# Results for bulk modulus and Young's modulus of crystals that contain gold

Calculated values of the bulk modulus and Young's modulus are reported here for 12 crystals that contain gold. All calculations were carried out in the unnamed code at the PBEsol level.

```
crystal,bulk modulus (GPa),Young's modulus (GPa)
Fe6AuPt (P4/mmm),193,180
Cs2AgAuO2 (Fmmm),25,25
Zn3Au (Cu3Au type),118,68
InAu2Pd (I-4m2),155,78
Sc2Au2GeSn (P-4m2),104,124
NiAuSn8 (C222),65,66
AlCd2AuSe4 (I-42m),60,44
InAu2SnSb (P3m1),75,19
CuAuSn2 (P-6m2),92,82
Zr2CoAuSn2 (R3m),132,169
Li3Au (Fm-3m),37,29
AuPt (CsCl type),223,99
```

Crystals with a higher Young's modulus tend to have a higher bulk modulus as well. An exception is found in Sc2Au2GeSn and InAu2Pd: the Young's modulus of Sc2Au2GeSn is higher (124 GPa against 78 GPa), yet its bulk modulus is lower (104 GPa against 155 GPa). The lowest Young's modulus was calculated for InAu2SnSb and the highest for Fe6AuPt, with values of 19 GPa and 180 GPa respectively. These calculations do not establish that all of the crystals can be made. Some of them exist only on paper.